## Table of minimum optical phonon frequency and transverse speed of sound for crystals that contain boron

Calculations with SevenNet-0 in SevenNet give the minimum optical phonon frequency and transverse speed of sound of the 18 crystals that contain boron listed below. The column of mean atomic masses is derived from the formulas rather than computed.

<table>
<tr><th>crystal</th><th>mean atomic mass (u)</th><th>min. optical phonon at Γ (cm⁻¹)</th><th>transverse speed of sound (km/s)</th></tr>
<tr><td>InCu2BTe4 (I-4)</td><td>95.39</td><td>46.13</td><td>1.5</td></tr>
<tr><td>HfNbB2 (R-3m)</td><td>73.25</td><td>151.10</td><td>3.1</td></tr>
<tr><td>Pd4B3 (C2/c)</td><td>65.44</td><td>42.52</td><td>1.9</td></tr>
<tr><td>B6Sb5As (P3m1)</td><td>62.38</td><td>42.92</td><td>2.7</td></tr>
<tr><td>Ti6GaBSb (P-6)</td><td>54.39</td><td>102.59</td><td>2.7</td></tr>
<tr><td>WB3 (R-3m)</td><td>54.07</td><td>121.69</td><td>3.5</td></tr>
<tr><td>Mo5B6 (Cmmm)</td><td>49.51</td><td>45.97</td><td>2.5</td></tr>
<tr><td>InBPN (P3m1)</td><td>42.65</td><td>113.81</td><td>2.4</td></tr>
<tr><td>MoB2 (P6_3/mmc)</td><td>39.19</td><td>74.49</td><td>4.1</td></tr>
<tr><td>RbZn2BCl2O3 (R32)</td><td>38.44</td><td>24.18</td><td>1.9</td></tr>
<tr><td>InBN2 (P-4m2)</td><td>38.41</td><td>155.53</td><td>3.1</td></tr>
<tr><td>Co4B3 (C2/c)</td><td>38.31</td><td>104.91</td><td>3.6</td></tr>
<tr><td>GaBP2 (R3m)</td><td>35.62</td><td>130.51</td><td>3.2</td></tr>
<tr><td>MnFe2Ni3B6 (Amm2)</td><td>33.96</td><td>103.95</td><td>3.0</td></tr>
<tr><td>MnFeB2 (Amm2)</td><td>33.10</td><td>204.77</td><td>3.6</td></tr>
<tr><td>BSbO4 (P3_121)</td><td>32.76</td><td>49.88</td><td>2.4</td></tr>
<tr><td>TiB2 (P6/mmm)</td><td>23.16</td><td>349.81</td><td>5.6</td></tr>
<tr><td>AlGaB2N4 (P3m1)</td><td>21.79</td><td>122.68</td><td>5.2</td></tr>
</table>

In general, the minimum optical phonon frequency is higher where the transverse speed of sound is higher, though not in every case. Compare MoB2 with HfNbB2: a higher transverse speed of sound for MoB2 (4.1 km/s against 3.1 km/s) comes with a lower minimum optical phonon frequency (74.49 cm⁻¹ against 151.10 cm⁻¹). The highest transverse speed of sound belongs to TiB2 (5.6 km/s), the lowest transverse speed of sound to InCu2BTe4 (1.5 km/s).

Not all of these crystals are necessarily accessible. Calculations like these cannot decide that, and some structures exist only on paper.